# Survey of densities of states near the Fermi level in crystals that contain tin

For this screening we calculated the densities of states near the Fermi level of 14 crystals that contain tin using r2SCAN as implemented in VASP 6.6.1, and the results are collected in the table. All calculations start from structures relaxed earlier with PBE. The mean atomic mass in the table is not a calculated result but follows directly from each formula.

```
crystal	structure	DOS within 0.2 eV of the Fermi level (states/eV per atom)	mean atomic mass (u)
Ni3Sn3Sb	Cm	0.41	93.4
AuSn4	Ccce	0.41	134.4
Cu3Ag3Sn2	R3m	0.22	94.0
Si3Sn4C	P3m1	0.07	71.4
IrSn	NiAs type	0.38	155.5
Hf3GeSnC3	P3m1	0.24	95.4
LaNi2GeSn	I4mm	0.73	89.5
SiSnPbC	P3m1	0.31	91.5
AgAu3Sn4	R3	0.44	146.7
Cd4SnTeSe4	R3m	0.13	101.2
InAu2Sn	F-43m	0.47	156.9
MnSn2	I4/mcm	0.57	97.5
Ni3Au2Sn2	Cm	0.62	115.3
LuNi4Sn	F-43m	0.84	88.1
```

Across this set, knowing the mean atomic mass of a crystal says little about its density of states near the Fermi level.